### Films that contain gallium and their minimum direct gap, electron affinity and ionisation energy

The table lists the minimum direct gap, electron affinity and ionisation energy of 8 films that contain gallium. All values were calculated with PBE+D3(BJ) in GPAW 26.7.0. All structures had been relaxed with PBEsol first. That is a different method from the one used here.

```
crystal           crystal structure    film  minimum direct gap (eV)  electron affinity (eV)  ionisation energy (eV)
Ga3SbAsP(11-20)                P3m1   6.1 Å                      0.4                   4.652                     4.9
AlGa2BAs4(11-20)               P3m1   3.8 Å                      1.5                   3.885                     5.3
GaP(10-10)                 wurtzite  13.3 Å                      1.6                   3.783                     5.2
AlGa2N3(010)                   Imm2  18.9 Å                      2.3                   3.648                     5.9
GaAlP2(11-20)                  P3m1   3.8 Å                      2.2                   3.635                     5.7
GaIn2AsN2(11-20)               P3m1   3.6 Å                      1.7                   3.543                     5.1
GaSb(11-20)                wurtzite   4.3 Å                      1.3                   3.539                     4.9
GaInAsN(11-20)                 P3m1   3.7 Å                      2.1                   3.222                     5.2
```

Crystals with a higher ionisation energy mostly have a larger minimum direct gap. The tendency does not hold for AlGa2BAs4(11-20) and GaIn2AsN2(11-20). The ionisation energy of AlGa2BAs4(11-20) is higher (5.3 eV, against 5.1 eV for GaIn2AsN2(11-20)). Its minimum direct gap is smaller (1.5 eV, against 1.7 eV). Among the crystals, 3 contain aluminium. On average, their ionisation energy is 5.6 eV. The remaining crystals average 5.1 eV.